The following values are calculated, not measured: minimum direct gaps for 8 crystals of space group R32, obtained with PBE0@PBE in GPAW. The crystal structures had been relaxed with PBEsol before these calculations. Unlike the other columns, the mean atomic mass is taken from the formula rather than from any calculation.

| crystal | minimum direct gap (eV) | mean atomic mass (u) |
|---|---|---|
| RbBe2BO3F2 | 8.7 | 22.26 |
| LaYAl2O6 | 7.4 | 37.78 |
| Zr2CdHgS6 | 3.0 | 68.78 |
| LaYGa2O6 | 6.3 | 46.33 |
| ZnSnO3 | 3.8 | 46.42 |
| SnPbBi2O6 | 2.4 | 83.99 |
| CsLiNb2O6 | 4.1 | 42.17 |
| CdSnO3 | 2.8 | 55.82 |

As a rule, though not without exceptions, a higher mean atomic mass goes together with a smaller minimum direct gap in this table. Compare Zr2CdHgS6 with CdSnO3. The mean atomic mass is 68.78 u for Zr2CdHgS6 and 55.82 u for CdSnO3, so it is higher for Zr2CdHgS6, yet the minimum direct gap of Zr2CdHgS6, 3.0 eV, is larger than the 2.8 eV of CdSnO3. Of the crystals listed, RbBe2BO3F2 has the largest minimum direct gap, at 8.7 eV, while SnPbBi2O6 has the smallest, at 2.4 eV.